**Calculated Poisson's ratio, transverse speed of sound and longitudinal speed of sound for crystals that contain oxygen**

This brief covers 13 crystals that contain oxygen. The Poisson's ratio, transverse speed of sound and longitudinal speed of sound in the table come from my MACE-MPA-0 calculations in MACE 0.3.16.

| crystal | structure | Poisson's ratio | transverse speed of sound (km/s) | longitudinal speed of sound (km/s) |
|---|---|---|---|---|
| NaLiNb2O6 | Cmmm | 0.222 | 4.63 | 7.74 |
| Li4Ta3NbO12 | R3 | 0.224 | 3.42 | 5.73 |
| Li2TaNbO6 | R3 | 0.235 | 3.43 | 5.84 |
| BaZrSeO2 | P4/mmm | 0.269 | 2.98 | 5.29 |
| HfSi2SnO8 | Pmmm | 0.273 | 4.18 | 7.47 |
| Ca2SO | Pmma | 0.286 | 3.30 | 6.03 |
| TiNbO4 | Pc | 0.312 | 3.58 | 6.86 |
| Hf2Ti4SiGeO16 | I222 | 0.351 | 3.31 | 6.92 |
| ZnAg2SnO4 | C2/m | 0.354 | 2.25 | 4.73 |
| Sr2NbRuO6 | C2/m | 0.361 | 2.81 | 6.03 |
| ScAl2InCd2O8 | Pm | 0.370 | 2.77 | 6.10 |
| Bi4TeSeO4 | Cmmm | 0.374 | 1.60 | 3.57 |
| Cu2PdPtO4 | P2/m | 0.387 | 1.81 | 4.21 |

- I find the highest Poisson's ratio for Cu2PdPtO4 (0.387) and the lowest for NaLiNb2O6 (0.222).
- As a rule, the transverse speed of sound is lower where the Poisson's ratio is higher, with some exceptions.
- HfSi2SnO8 and Li4Ta3NbO12 do not fit the tendency. With 0.273 against 0.224, HfSi2SnO8 has the higher Poisson's ratio, while its transverse speed of sound of 4.18 km/s is higher than the 3.42 km/s of Li4Ta3NbO12.
- The 3 crystals that contain lithium have a mean Poisson's ratio of 0.227. The others average 0.334.